## Table of crystals that contain oxygen with their minimum direct gaps

I calculated the minimum direct gaps for 17 crystals that contain oxygen with r2SCAN, using VASP 6.6.1, and put the results in the table below. Before these calculations, the structures had been relaxed with PBEsol, which is another method. Mean atomic mass is just worked out from the formula, so it isn't a computed result like the other columns.

| crystal | minimum direct gap (eV) | mean atomic mass (u) |
|---|---|---|
| WPb2O5 (C2/m) | 3.5 | 85 |
| HfO2 (P3_121) | 5.1 | 70 |
| Ba2LaTaO6 (Fm-3m) | 4.1 | 69 |
| In2O3 (Pbcn) | 1.6 | 56 |
| KTaO3 (cubic perovskite) | 3.2 | 54 |
| LiCo2AuO4 (C2/m) | 1.4 | 48 |
| HfSiO4 (P-4m2) | 3.2 | 45 |
| CsClO3 (Pnma) | 6.1 | 43 |
| SrTi2SnO6 (Fm-3m) | 1.8 | 40 |
| LiInO2 (P4_12_12) | 2.2 | 38 |
| CrSnO5 (Pm) | 1.3 | 36 |
| Al2GaInO6 (P-3m1) | 3.5 | 33 |
| Ti2GaCuO6 (R3) | 1.1 | 32 |
| SrCaTi2O6 (Fm-3m) | 2.3 | 32 |
| K2BrClO6 (R3m) | 4.8 | 29 |
| SiO2 (Ima2) | 6.7 | 20 |
| NaHO (Pbcm) | 4.2 | 13 |

SiO2 has the largest minimum direct gap in the table (6.7 eV), and Ti2GaCuO6 has the smallest minimum direct gap (1.1 eV). In this set, knowing the minimum direct gap doesn't tell you much about the mean atomic mass. The mean minimum direct gap is 1.7 eV among the 3 crystals that contain titanium and 3.6 eV among the remaining ones.